### Calculated band gap and effective electron mass of crystals that contain germanium

In this table you will find 14 crystals that contain germanium. I computed their band gap and effective electron mass with PW91, running SIESTA. Before these calculations, the structures had been relaxed with another method, namely PBE.

| crystal | structure | band gap (eV) | electron mass (mₑ) |
|---|---|---|---|
| Zn4SiGeSn2N8 | P1 | 1.3 | 0.152 |
| Ge2SnTe2Se | Cm | 0.3 | 0.161 |
| HfGe3O8 | Pmmm | 0.8 | 0.225 |
| HfGeO4 | P-4m2 | 0.9 | 0.231 |
| Si9Ge5 | Cm | 0.6 | 0.250 |
| Si4GeSn | Imm2 | 0.4 | 0.267 |
| HfGeO4 | Cmmm | 1.3 | 0.309 |
| Si2Ge3PbN8 | Pm | 1.2 | 0.328 |
| Ge2N2O | Cmc2_1 | 2.4 | 0.331 |
| Ti3GeO8 | Pmmm | 1.2 | 0.530 |
| Zr2HfGe3O9 | P-3m1 | 1.9 | 0.574 |
| SiGeO4 | F-43m | 4.0 | 0.574 |
| SiGeO4 | P2_1 | 4.2 | 0.642 |
| ZrHfSiGeO8 | I-4 | 4.1 | 1.458 |

On the whole, crystals with a larger band gap also have a larger effective electron mass, though the rule is not strict. Compare Zn4SiGeSn2N8 and Si4GeSn. The band gap is 1.3 eV for Zn4SiGeSn2N8 and 0.4 eV for Si4GeSn, the effective electron mass 0.152 mₑ and 0.267 mₑ. Here the crystal with the larger band gap has the smaller effective electron mass, contrary to the trend. The 9 crystals that contain oxygen have a mean band gap of 2.3 eV, the others one of 0.8 eV.